The values in the following table are the Debye temperature and maximum zone-centre phonon frequency without LO shift of 7 crystals that contain hafnium. I obtained them from PBEsol calculations carried out in VASP 6.6.1.

| crystal | structure | elastic Debye temperature (K) | max. phonon at Γ, no LO shift (cm⁻¹) |
|---|---|---|---|
| HfNi | Cmcm | 222.6 | 227.5 |
| Hf2Cu | I4/mmm | 275.1 | 162.1 |
| Hf2AlN | R-3m | 396.6 | 555.0 |
| Hf3CN2 | P6_322 | 516.8 | 720.5 |
| Hf3MoC4 | Pm-3m | 584.8 | 590.6 |
| HfVN2 | P-6m2 | 589.2 | 674.1 |
| HfTi2C3 | Immm | 712.8 | 682.8 |

Of the crystals listed, Hf3CN2 has the highest maximum zone-centre phonon frequency without LO shift, 720.5 cm⁻¹, and Hf2Cu the lowest, 162.1 cm⁻¹. I see a general tendency for the Debye temperature to be higher in crystals whose maximum zone-centre phonon frequency without LO shift is higher. Compare Hf3CN2 and HfVN2. Although the maximum zone-centre phonon frequency without LO shift of Hf3CN2 (720.5 cm⁻¹) is higher than that of HfVN2 (674.1 cm⁻¹), the Debye temperature of Hf3CN2 (516.8 K) is lower than that of HfVN2 (589.2 K). A mean maximum zone-centre phonon frequency without LO shift of 664.6 cm⁻¹ for the 3 crystals that contain carbon stands against a mean of 404.7 cm⁻¹ for all others.